The following table summarises density, band gap and mean nearest-neighbour distance for 16 crystals of space group P4mm that contain oxygen. The values were computed in Quantum ESPRESSO 7.5 at the PBE level. The mean atomic mass is not a result of the calculations but follows from the formula.

| crystal | mean atomic mass (u) | density (g/cm³) | band gap (eV) | mean nearest-neighbour distance (Å) |
|---|---|---|---|---|
| ZrPbSeO2 | 81.88 | 6.78 | 2.225 | 2.30 |
| LaY7H8O8 | 37.39 | 4.78 | 2.071 | 2.29 |
| BaSrZrNbO6 | 50.51 | 5.87 | 0.000 | 2.22 |
| Ba3SrSc2Nb2O12 | 48.37 | 5.67 | 0.669 | 2.18 |
| BaCaNb2O6 | 45.92 | 5.58 | 0.000 | 2.17 |
| BaYCuAgO5 | 53.07 | 6.30 | 0.000 | 2.16 |
| BaSr3Sc2Nb2O12 | 43.40 | 5.23 | 0.796 | 2.16 |
| SrCaNb2O6 | 40.95 | 5.10 | 0.000 | 2.15 |
| BaCaTiNbO6 | 41.42 | 5.28 | 0.000 | 2.14 |
| CaZrO3 | 35.86 | 4.08 | 3.565 | 2.09 |
| BaYFeCuO5 | 47.29 | 5.96 | 0.000 | 2.08 |
| Ba2SrTi3O9 | 43.32 | 5.51 | 1.840 | 2.08 |
| ZrGeO3 | 42.37 | 4.86 | 1.515 | 2.06 |
| AlCuO2 | 30.63 | 4.65 | 0.000 | 1.94 |
| WMoO6 | 46.97 | 5.40 | 0.203 | 1.82 |
| CrMoO6 | 30.49 | 3.43 | 0.000 | 1.72 |

A general tendency is seen: as the mean atomic mass becomes higher, the density mostly becomes higher too. The tendency does not hold for BaSrZrNbO6 compared with BaYFeCuO5. With mean atomic mass values of 50.51 u and 47.29 u, their densities are 5.87 g/cm³ and 5.96 g/cm³, so the density of BaSrZrNbO6 is lower.

Values of the density range from 3.43 g/cm³ for CrMoO6 to 6.78 g/cm³ for ZrPbSeO2. Averaged over the 8 crystals that contain barium, the density is 5.67 g/cm³. For the remaining crystals the average is 4.88 g/cm³.

Volumes calculated with PBE are usually slightly larger than measured ones. The densities are therefore slightly too low.